In the following table I have gathered the lattice parameter a and density of states near the Fermi level of 9 crystals of the Cu3Au type, which were obtained from HSE06 calculations carried out in the unnamed plane-wave code.

```json
[
  {"crystal": "CdPt3", "a (Å)": 4.00, "DOS within 0.2 eV of the Fermi level (states/eV per atom)": 0.776},
  {"crystal": "TiNi3", "a (Å)": 3.57, "DOS within 0.2 eV of the Fermi level (states/eV per atom)": 0.257},
  {"crystal": "Ni3Ge", "a (Å)": 3.53, "DOS within 0.2 eV of the Fermi level (states/eV per atom)": 0.354},
  {"crystal": "Ti3Ga", "a (Å)": 4.01, "DOS within 0.2 eV of the Fermi level (states/eV per atom)": 0.644},
  {"crystal": "Ti3Al", "a (Å)": 4.04, "DOS within 0.2 eV of the Fermi level (states/eV per atom)": 0.635},
  {"crystal": "Ti3In", "a (Å)": 4.15, "DOS within 0.2 eV of the Fermi level (states/eV per atom)": 0.717},
  {"crystal": "Fe3Pt", "a (Å)": 3.78, "DOS within 0.2 eV of the Fermi level (states/eV per atom)": 0.730},
  {"crystal": "CoAu3", "a (Å)": 4.04, "DOS within 0.2 eV of the Fermi level (states/eV per atom)": 0.228},
  {"crystal": "Fe3As", "a (Å)": 3.74, "DOS within 0.2 eV of the Fermi level (states/eV per atom)": 0.246}
]
```

Knowing the lattice parameter a of a crystal in this table does not give a clear indication of its density of states near the Fermi level. The density of states near the Fermi level ranges from 0.228 states/eV per atom for CoAu3, which has the lowest density of states near the Fermi level, up to 0.776 states/eV per atom for CdPt3, which has the highest density of states near the Fermi level. In the series Ti3Al 0.635 states/eV per atom, Ti3Ga 0.644 states/eV per atom, Ti3In 0.717 states/eV per atom, only one element changes as it moves down a group of the periodic table, and the density of states near the Fermi level rises at each step.